# Band gaps of crystals that contain tellurium from calculation

For 12 crystals that contain tellurium I calculated the band gaps with WC, running the calculations in Quantum ESPRESSO. The results are in the table that follows. The geometries were fixed in advance by a relaxation with PBE, and these calculations used them as they were. I did not calculate the mean atomic mass. It comes directly from the chemical formula.

```
crystal            mean atomic mass (u)  band gap (eV)
PdTe (NiAs type)                  117.0          0.000
Cd2HgTe3 (I-4m2)                  134.7          0.000
TeSe2 (C2)                         95.2          0.492
Na6SiTe (P-6m2)                    36.7          0.000
Cd3Te2Se (P6_3mc)                 111.9          0.155
Pb5Te4S (R3m)                     157.8          0.508
MoTe3O12 (R-3)                     41.9          1.581
MnHgTe2 (P-4m2)                   127.7          0.000
Li2TaTe2 (P-4m2)                   90.0          0.000
Bi2Sb2Te3Se3 (Cm)                 128.1          0.601
HgTe (P3_221)                     164.1          0.558
CuAg2TeS3I (Cm)                    78.7          0.634
```

If I sort the crystals by band gap, the mean atomic masses show no clear pattern along the list.